The table below lists density of states near the Fermi level and substitution energy for 12 oxygen-doped crystals. All values were calculated with r2SCAN in VASP.

| crystal | crystal structure | defect | DOS within 0.4 eV of the Fermi level (states/eV per atom) | substitution energy (eV) |
|---|---|---|---|---|
| HfMoCN | P3m1 | O-doped, cell of 36 atoms | 0.356 | −1.8 |
| Hf3ZnN | Cmcm | O-doped, cell of 30 atoms | 0.536 | −1.3 |
| ZrTiN | Pmn2_1 | O-doped, cell of 24 atoms | 0.485 | −1.6 |
| WB2 | P6_3/mmc | O-doped, cell of 48 atoms | 0.294 | 4.2 |
| Zr2N | P4_2/mnm | O-doped, cell of 24 atoms | 0.453 | −1.7 |
| W3MoN4 | P-6m2 | O-doped, cell of 24 atoms | 0.453 | −0.4 |
| Nb2PC | P6_3/mmc | O-doped, cell of 32 atoms | 0.390 | −1.1 |
| TiN | rock salt | O-doped, cell of 32 atoms | 0.399 | −1.6 |
| Ta2WMoP4 | Amm2 | O-doped, cell of 24 atoms | 0.366 | −0.2 |
| ZrTiCN | R3m | O-doped, cell of 28 atoms | 0.294 | −2.0 |
| Nb2CN | Imm2 | O-doped, cell of 32 atoms | 0.446 | −2.2 |
| ZrTi4N5 | R-3m | O-doped, cell of 40 atoms | 0.392 | −1.6 |

There is no clear link between density of states near the Fermi level and substitution energy among these crystals. 3 crystals in the table contain tungsten. Their mean substitution energy is 1.2 eV, against −1.7 eV for the others. The substitution energy of O-doped WB2 is the highest here, 4.2 eV. The substitution energy of O-doped Nb2CN is the lowest, −2.2 eV. The defect energies refer to exchange of atoms with the pure elements. The defects themselves are neutral.